Results for crystals of four elements: volume per atom, shear modulus and longitudinal speed of sound

Below are the volume per atom, shear modulus and longitudinal speed of sound of 11 crystals of four elements, all calculated with HSE06 using VASP.

| crystal | structure | volume per atom (Å³) | shear modulus (GPa) | longitudinal speed of sound (km/s) |
|---|---|---|---|---|
| Al2CuAuSe4 | I-4 | 23.013 | 24.5 | 4.174 |
| Al2GaAg3S6 | P31m | 18.529 | 31.1 | 5.028 |
| Mg2SiSnAs4 | I-4 | 25.398 | 28.9 | 4.933 |
| Ga4Si2SeS | I-4 | 22.461 | 39.0 | 5.367 |
| Ga2CdSiAs4 | I-42m | 23.446 | 41.9 | 4.956 |
| Al4SeCN2 | I-42m | 13.082 | 93.8 | 8.763 |
| Al4GaAs3P2 | I-4m2 | 21.821 | 48.3 | 6.379 |
| In2CdSiAs4 | I-42m | 26.124 | 32.8 | 4.421 |
| AlGa2Ag3S6 | P31m | 18.731 | 26.9 | 4.765 |
| Sr2YFeO6 | Fm-3m | 12.931 | 71.8 | 6.798 |
| GaWBiO6 | P312 | 12.716 | 65.5 | 5.441 |

Crystals with a higher longitudinal speed of sound mostly have a smaller volume per atom. The tendency does not hold for Mg2SiSnAs4 and Al2CuAuSe4. With 4.933 km/s against 4.174 km/s, Mg2SiSnAs4 has the higher longitudinal speed of sound, but its volume per atom, 25.398 Å³, is larger than that of Al2CuAuSe4, 23.013 Å³. Averaged over the 4 crystals that contain silicon, the volume per atom is 24.357 Å³. For the rest it is 17.260 Å³.